**Crystals of three elements compared by degree of spin polarisation near the Fermi level and maximum atomic spin moment**

The table lists degree of spin polarisation near the Fermi level and maximum atomic spin moment for 18 crystals of three elements, calculated with r2SCAN in VASP. Geometries come from an earlier relaxation with PBEsol.

```
crystal             degree of spin polarisation (%)  max. spin moment of an atom (μB)
NbCrN2 (P3m1)                                     2                              2.04
GdScSi4 (I-4m2)                                   3                              6.80
VMnSi2 (P2_1)                                    13                              2.10
HfCrC (P3m1)                                     24                              1.92
CoRuSi2 (P2_1)                                   25                              0.99
V6NiSi (Pm-3)                                    33                              0.35
MnFeNi2 (I-4m2)                                  34                              3.54
Co3Ni3Sn2 (Pmm2)                                 43                              1.54
Fe3Co2Pt (P4/mmm)                                48                              3.12
TaMnB4 (R3m)                                     51                              2.26
LaFeNi4 (P-6m2)                                  53                              2.91
Fe5Ni3Pt2 (P4/mmm)                               54                              3.08
ErHfC4 (Pmmm)                                    56                              2.70
CoNi2Ag3 (Cm)                                    58                              1.97
Ca2CoAg (P4/mmm)                                 64                              1.49
CoNi2Pt2 (Imm2)                                  67                              2.08
Co3Ni3Cu2 (P-4m2)                                70                              1.97
Co3Ge2S2 (R-3m)                                  90                              0.39
```

- The largest maximum atomic spin moment belongs to GdScSi4, at 6.80 μB, and the smallest maximum atomic spin moment to V6NiSi, at 0.35 μB.
- Here the maximum atomic spin moment gives no clear indication of the degree of spin polarisation near the Fermi level.
- NbCrN2 and CoNi2Pt2 have nearly the same maximum atomic spin moment (2.04 μB and 2.08 μB) but clearly different degrees of spin polarisation near the Fermi level (2 % and 67 %).